**Results for crystals of space group C222 that contain arsenic: longitudinal speed of sound, volume per atom, lattice parameter c and transverse speed of sound**

Here are the longitudinal speed of sound, volume per atom, lattice parameter c and transverse speed of sound I got for 9 crystals of space group C222 that contain arsenic. All values were calculated in the unnamed plane-wave code with PBEsol.

```
crystal        longitudinal speed of sound (km/s)  volume per atom (Å³)   c (Å)  transverse speed of sound (km/s)
AlGa3In2As6                                  4.65                 24.42  5.8204                             2.619
ZnCd3As8                                     3.62                 23.59  4.5834                             1.948
AlGa2In3As6                                  4.48                 25.32  5.8962                             2.492
Al5InAs6                                     5.38                 23.62  5.7399                             3.004
Zn3CdAs8                                     3.91                 21.70  4.4330                             2.173
Al2Ga3InAs6                                  4.94                 23.57  5.7423                             2.808
Al2Ga4As5P                                   5.33                 22.28  5.6279                             3.068
In6SbAsP4                                    4.33                 27.24  6.0191                             2.330
Sr2TiTaNi2As4                                4.11                 19.79  5.5723                             2.099
```

Crystals with a higher transverse speed of sound mostly had a higher longitudinal speed of sound as well. One exception was Zn3CdAs8: its transverse speed of sound was higher than that of Sr2TiTaNi2As4 (2.173 km/s against 2.099 km/s), yet its longitudinal speed of sound was lower (3.91 km/s against 4.11 km/s). Taking only the 5 crystals that contain aluminium, I got a mean transverse speed of sound of 2.798 km/s. The others gave a mean of 2.138 km/s.